Calculated Young's modulus, formation energy and density across crystals that contain nickel

Listed below are 12 crystals that contain nickel with their Young's modulus, formation energy and density, all calculated with PBEsol in VASP.

| crystal | structure | Young's modulus (GPa) | formation energy (eV/atom) | density (g/cm³) |
|---|---|---|---|---|
| NiP2 | C2/c | 179.7 | -0.43 | 4.7 |
| MgNi3O4 | Pm-3m | 248.5 | -1.25 | 6.2 |
| MgNi3B | Pm-3m | 141.3 | -0.27 | 6.3 |
| AlNiCu | Imm2 | 141.2 | -0.36 | 7.0 |
| Al3NiRu2 | P-3m1 | 299.8 | -0.71 | 7.5 |
| Ni2SiGe | Pmm2 | 123.6 | -0.39 | 7.5 |
| Hf3TiNi4Si4 | P-43m | 240.8 | -0.84 | 8.5 |
| Zn3Ni | Cu3Au type | 130.9 | -0.17 | 8.5 |
| Al3NiIrRu | P3m1 | 233.1 | -0.78 | 9.4 |
| Co3Ni | P4/mmm | 290.5 | 0.01 | 9.4 |
| Al4NiPtIrRu | Pmmm | 242.1 | -0.84 | 10.4 |
| Al4NiPt3 | Im-3m | 122.5 | -0.87 | 11.3 |

At 299.8 GPa, the Young's modulus of Al3NiRu2 is the highest listed. Al4NiPt3 sits at the other end with 122.5 GPa. Between formation energy and Young's modulus, the table shows no evident link. Splitting the table, the 3 crystals that contain ruthenium average 258.3 GPa in Young's modulus, while the others average 179.9 GPa. Not all of these crystals need be makeable, and calculations of this kind do not decide that. Some exist only on paper.